## Table of maximum atomic spin moment, volume per atom and band gap on the k-point mesh for crystals that contain manganese

The table lists the maximum atomic spin moment, volume per atom and band gap on the k-point mesh of 6 crystals that contain manganese, calculated with PBE+U in VASP. Gaps under 0.1 eV are given as zero. The mean atomic mass in the table was obtained from the chemical formula and was not a result of the calculations.

<table>
<tr><th>crystal</th><th>structure</th><th>max. spin moment of an atom (μB)</th><th>volume per atom (Å³)</th><th>gap on the k-point mesh (eV)</th><th>mean atomic mass (u)</th></tr>
<tr><td>Gd2Mn12Co5</td><td>R-3m</td><td>7.0</td><td>13.30</td><td>0.0</td><td>66.76</td></tr>
<tr><td>Cs4Mn3CdF12</td><td>R-3m</td><td>4.7</td><td>18.92</td><td>3.0</td><td>51.84</td></tr>
<tr><td>MgMnW2O8</td><td>C2/m</td><td>4.6</td><td>14.76</td><td>3.5</td><td>47.91</td></tr>
<tr><td>MnAg2SiO4</td><td>Pmn2_1</td><td>4.6</td><td>14.00</td><td>0.4</td><td>45.34</td></tr>
<tr><td>Na2Nb4Mn2O13</td><td>C2/m</td><td>4.6</td><td>14.53</td><td>1.7</td><td>35.02</td></tr>
<tr><td>Na3MnPdO4</td><td>Cmcm</td><td>3.8</td><td>15.11</td><td>1.3</td><td>32.70</td></tr>
</table>

Of the crystals in the table, MgMnW2O8 had the largest band gap on the k-point mesh (3.5 eV) and Gd2Mn12Co5 the smallest band gap on the k-point mesh (0.0 eV). Crystals with a larger band gap on the k-point mesh generally had a larger volume per atom, although the trend was not strict. The trend was broken by MgMnW2O8 and Cs4Mn3CdF12: although the band gap on the k-point mesh was larger for MgMnW2O8 (3.5 eV) than for Cs4Mn3CdF12 (3.0 eV), the volume per atom of MgMnW2O8 was smaller, at 14.76 Å³ against 18.92 Å³.